**Point defects in crystals that contain silicon: calculated change in volume per atom and distance to the site's neighbours**

Using SevenNet with SevenNet-0, I obtained change in volume per atom and distance to the site's neighbours for 15 point defects in crystals that contain silicon. These are listed in the table.

| crystal | crystal structure | defect | change in volume (%) | mean distance to neighbours (Å) |
|---|---|---|---|---|
| Si11Ge3 | Cm | B-doped, cell of 28 atoms | -2.47 | 2.1385 |
| SnSiO4 | C222_1 | Sb-doped, cell of 24 atoms | -1.25 | 1.9489 |
| ZnSiN2 | I-42d | Cu-doped, cell of 40 atoms | -0.34 | 2.0684 |
| SiGeSn | Pmm2 | 25% In | -0.20 | 2.7705 |
| Si3Ge4Sn | R3m | Ga-doped, cell of 32 atoms | 0.44 | 2.4634 |
| ZrNi2Si2 | I4/mmm | 5.56% Ga | 0.53 | 2.3580 |
| Si3Ge3Sn2 | P3m1 | 8.33% Al | 0.57 | 2.6017 |
| Si2C3 | I-4m2 | F-doped, cell of 50 atoms | 0.61 | 2.1921 |
| WSiC2 | P6_3mc | Nb-doped, cell of 32 atoms | 0.81 | 2.1356 |
| Mn4Si3Ge | R3 | 16.7% As | 1.05 | 2.6548 |
| Si | diamond | 6.25% Al | 1.89 | 2.4498 |
| Hf2SiC | Imm2 | O-doped, cell of 32 atoms | 1.94 | 2.1507 |
| Si3N4 | I-43d | 12.5% C | 2.43 | 1.7669 |
| Si2Ge3Sn | P3m1 | Bi-doped, cell of 24 atoms | 3.42 | 2.7102 |
| SiC | R3m | 12.5% In | 6.60 | 2.1917 |

The distance to the site's neighbours and the change in volume per atom do not appear to be related in any clear way here.